Computed maximum gap near the Fermi level and maximum atomic spin moment for point defects in crystals that contain oxygen

This table contains maximum gap near the Fermi level and maximum atomic spin moment of 7 point defects in crystals that contain oxygen, computed at the PBEsol level with VASP.

| crystal | crystal structure | defect | max. gap near the Fermi level (eV) | max. spin moment of an atom (μB) |
|---|---|---|---|---|
| LaLuY2O6 | P3m1 | Mg-doped, cell of 40 atoms | 3.92 | 0.137 |
| GaInO3 | R32 | 25% Zn | 1.67 | 0.138 |
| Mg5ZnO6 | Cm | Mg vacancy (site 4 of 5), cell of 35 atoms | 2.73 | 0.173 |
| Ta2O5 | C2/c | 10% N | 2.15 | 0.449 |
| CrClO | – | 12.5% N, sheet | 0.55 | 2.799 |
| ScFeO3 | R32 | Sc vacancy, cell of 39 atoms | 0.41 | 3.698 |
| Mg3MnO4 | C2/m | O vacancy (next to 5 Mg and 1 Mn), cell of 31 atoms | 0.62 | 4.365 |

Crystals with a larger maximum atomic spin moment mostly have a smaller maximum gap near the Fermi level. One exception is given by the Mg vacancy in Mg5ZnO6 and GaInO3 with 25% Zn, with values of maximum atomic spin moment of 0.173 μB and 0.138 μB and values of maximum gap near the Fermi level of 2.73 eV and 1.67 eV. Here the crystal with the larger maximum atomic spin moment, the Mg vacancy in Mg5ZnO6, has the larger maximum gap near the Fermi level.